Calculated values of electron–phonon coupling constant, lattice parameter a and density for crystals of the CsCl type

For 13 crystals of the CsCl type I calculated the electron–phonon coupling constant, lattice parameter a and density with PBEsol, running the calculations in ABINIT. The results are in the table that follows. I did not calculate the mean atomic mass. It comes directly from the chemical formula.

```
crystal  electron–phonon coupling λ  a (Å)  density (g/cm³)  mean atomic mass (u)
ZrRu                          0.173   3.23            9.456                 96.15
TiRu                          0.138   3.05            8.725                 74.47
MgSc                          0.328   3.56            2.541                 34.63
LuAu                          0.418   3.48           14.698                185.97
MgAg                          0.240   3.29            6.191                 66.09
BaCd                          0.396   4.16            5.763                124.87
SrCd                          0.332   3.98            5.281                100.02
CuPd                          0.122   2.96           10.852                 84.98
GaCo                          0.137   2.84            9.312                 64.33
ZrOs                          0.126   3.25           13.649                140.73
TaW                           0.381   3.21           18.326                182.39
ScCd                          0.242   3.49            6.167                 78.68
TiOs                          0.096   3.06           13.782                119.05
```

As a tendency, the electron–phonon coupling constant and the lattice parameter a rise together in this table. LuAu and SrCd go against this: with 0.418 against 0.332, LuAu has the larger electron–phonon coupling constant, while its lattice parameter a (3.48 Å) is smaller than that of SrCd (3.98 Å). The same kind of exception occurs with GaCo and TiOs. Although GaCo has a larger electron–phonon coupling constant (0.137, versus 0.096 for TiOs), its lattice parameter a is smaller, namely 2.84 Å versus 3.06 Å. The mean electron–phonon coupling constant is 0.323 for the 3 crystals that contain cadmium and 0.216 for all other crystals here.